Crystals of two elements, computed formation energy, density of states near the Fermi level and volume per atom

The table lists formation energy, density of states near the Fermi level and volume per atom for 12 crystals of two elements, calculated with PBEsol in VASP.

```
crystal,structure,formation energy (eV/atom),DOS within 0.2 eV of the Fermi level (states/eV per atom),volume per atom (Å³)
LiB,P6_3/mmc,-0.1264,0.1,10.686
Mo3C2,P4/mbm,0.1788,0.6,10.788
Mn7Co,Cmmm,0.0915,1.6,10.821
ZrC,rock salt,-0.9343,0.2,12.744
NiCu5,R-3m,0.4664,0.5,13.319
TiRe7,P2/m,0.0777,0.9,14.652
NbW,Cmme,-0.0451,0.6,16.474
Ta3Ag,Cu3Au type,0.2604,1.2,17.341
Mg2Al5,I4/mmm,0.0032,0.4,17.708
HfGe,rock salt,-0.6508,0.3,19.306
ZnHg3,Cu3Au type,0.0942,0.3,20.979
InSb,R-3m,0.0071,0.6,27.523
```

Volume per atom and density of states near the Fermi level show no clear relation in this table. The volume per atom of LiB and Mn7Co is almost equal, 10.686 Å³ and 10.821 Å³. Their density of states near the Fermi level differs clearly: 0.1 states/eV per atom against 1.6 states/eV per atom. Volume per atom is largest for InSb, at 27.523 Å³, and smallest for LiB, at 10.686 Å³.